## Calculated shear modulus and longitudinal speed of sound of crystals of space group Cm

For 12 crystals of space group Cm, the shear modulus and longitudinal speed of sound were calculated in MACE at the MACE-MPA-0 level and are listed below. Mean atomic masses were derived from the formulas, not obtained from the calculations.

```
crystal	shear modulus (GPa)	longitudinal speed of sound (km/s)	mean atomic mass (u)
B4PN3	135	11.4	14.53
YSc3In2N6	109	7.2	44.79
B3AsPN	97	9.0	25.39
Ti4Al3Si5	88	8.0	34.40
NbAl2SbO8	73	7.6	33.05
LuGa2InO6	56	5.3	52.52
Si7Ge3SnC5	41	6.4	37.08
Y2TiSiO7	39	6.5	33.25
Y2ZrSiO7	38	6.1	37.19
Ga2In4Sb2AsP3	24	4.2	84.17
MgZrS3	20	3.8	42.34
GaIn3Sb4	20	3.5	112.65
```

The 3 crystals that contain nitrogen have a mean shear modulus of 114 GPa. The others average 44 GPa. Crystals with a higher shear modulus mostly have a higher longitudinal speed of sound as well, though not in every case. One exception: YSc3In2N6 has the higher shear modulus (109 GPa against 88 GPa for Ti4Al3Si5), yet its longitudinal speed of sound (7.2 km/s) is lower than that of Ti4Al3Si5 (8.0 km/s).